The minimum optical phonon frequency, maximum zone-centre phonon frequency without LO shift and formation energy given here for 6 crystals of space group Cm were obtained by calculation, using PBE as implemented in VASP 6.6.1.

\begin{tabular}{lrrr}
\hline
crystal & min. optical phonon at Γ (cm⁻¹) & max. phonon at Γ, no LO shift (cm⁻¹) & formation energy (eV/atom) \\
\hline
Sc2AlGaN4 & 113.26 & 670 & -1.18 \\
AlIn5Sb6 & 30.79 & 282 & -0.12 \\
Ga2In3As5 & 47.50 & 239 & -0.27 \\
Al2InBi2As & 30.09 & 317 & -0.07 \\
NbVAs4 & 123.37 & 314 & -0.46 \\
AlGa2InSb4 & 33.68 & 301 & -0.14 \\
\hline
\end{tabular}

Of all crystals in the table, Al2InBi2As has the highest formation energy (-0.07 eV/atom) and Sc2AlGaN4 the lowest (-1.18 eV/atom). Looking at the formation energy and the minimum optical phonon frequency side by side, one tends to fall as the other rises. Not every pair follows the trend. NbVAs4, whose formation energy is higher than that of Sc2AlGaN4 (-0.46 eV/atom versus -1.18 eV/atom), has a minimum optical phonon frequency of 123.37 cm⁻¹, which is higher than the 113.26 cm⁻¹ found for Sc2AlGaN4.